Table of minimum direct gap, ionisation energy and electron affinity for films that contain tellurium

Calculated data: minimum direct gap, ionisation energy and electron affinity of 14 films that contain tellurium. Method: HSEsol. Program: VASP. Relaxation of the structures was done earlier, with PBEsol.

| crystal | crystal structure | film | minimum direct gap (eV) | ionisation energy (eV) | electron affinity (eV) |
|---|---|---|---|---|---|
| MgZnTe2(11-20) | R3m | 4.4 Å | 3.4 | 6.2 | 2.837 |
| RbIn3Au2Te6(101) | – | 8 Å, Au at the surface | 2.0 | 5.8 | 3.943 |
| ZnCdHgTe3(11-20) | P3m1 | 4.5 Å | 2.5 | 5.8 | 3.215 |
| Hg2TeSe(11-20) | R3m | 11.2 Å | 0.9 | 5.5 | 4.648 |
| InTe(010) | C2/m | 4.5 Å | 1.5 | 5.5 | 4.247 |
| RbK2In3Te6(101) | – | 8 Å, K at the surface | 2.2 | 5.3 | 3.221 |
| RhAsTe(001) | P2_13 | 15.4 Å | 0.7 | 5.3 | 4.698 |
| CdPbTeSe(11-20) | P3m1 | 11.6 Å | 2.0 | 5.3 | 3.557 |
| RbInTe2(101) | – | 8 Å, Rb at the surface | 2.2 | 5.2 | 3.083 |
| Cs2RbIn3Te6(101) | – | 8 Å, Cs at the surface | 2.3 | 5.0 | 2.934 |
| Sn2Sb2Te5(010) | Cm | 6.2 Å | 0.8 | 4.6 | 3.811 |
| BaTe(110) | rock salt | 9.8 Å | 2.4 | 4.6 | 2.372 |
| Bi4Te3(11-20) | R-3m | 8.9 Å | 0.5 | 4.4 | 4.061 |
| SnTe(001) | rock salt | 12.6 Å | 0.6 | 4.2 | 3.615 |

Minimum direct gap and electron affinity tend to move in opposite directions. Where the minimum direct gap is larger, the electron affinity is mostly smaller. An example that breaks the trend is InTe(010), whose minimum direct gap of 1.5 eV is larger than the 0.6 eV of SnTe(001), but whose electron affinity of 4.247 eV is larger than the 3.615 eV of SnTe(001). ZnCdHgTe3(11-20) and Cs2RbIn3Te6(101) also break the trend. ZnCdHgTe3(11-20) has the larger minimum direct gap (2.5 eV against 2.3 eV), but its electron affinity of 3.215 eV is larger than the 2.934 eV of Cs2RbIn3Te6(101). The largest minimum direct gap is that of MgZnTe2(11-20), at 3.4 eV. The smallest minimum direct gap is that of Bi4Te3(11-20), at 0.5 eV.